Calculated distance to the site's neighbours and maximum gap near the Fermi level of point defects in crystals that contain tungsten

The following table brings together 8 point defects in crystals that contain tungsten, with distance to the site's neighbours and maximum gap near the Fermi level for each, as calculated with GFN1-xTB in the program tblite.

| crystal | crystal structure | defect | mean distance to neighbours (Å) | max. gap near the Fermi level (eV) |
|---|---|---|---|---|
| WSe2 | – | 25% Nb, sheet | 2.533 | 1.5 |
| WSeS | P-3m1 | 12.5% P | 2.440 | 1.0 |
| WS2 | P6_3/mmc | P-doped, cell of 24 atoms | 2.454 | 1.0 |
| W3MoSe7S | P3m1 | Ta-doped, cell of 36 atoms | 2.537 | 1.0 |
| WMoSe4 | – | 25% Cr, sheet | 2.418 | 0.9 |
| W2SeS3 | P3m1 | As-doped, cell of 24 atoms | 2.536 | 0.7 |
| WMoS4 | P-6m2 | 11.1% Sc, −0.5% biaxial strain in the (0001) plane | 2.416 | 0.5 |
| W2Mo2SeS7 | P3m1 | 14.3% P | 2.547 | 0.4 |

Comparing the distance to the site's neighbours with the maximum gap near the Fermi level reveals no obvious pattern among these crystals. The 4 crystals in the table that contain molybdenum have a mean maximum gap near the Fermi level of 0.7 eV, compared with 1.1 eV for the rest. With a distance to the site's neighbours of 2.533 Å for WSe2 with 25% Nb and 2.537 Å for Ta-doped W3MoSe7S, the two crystals are nearly matched, but their maximum gap near the Fermi level is not, at 1.5 eV and 1.0 eV.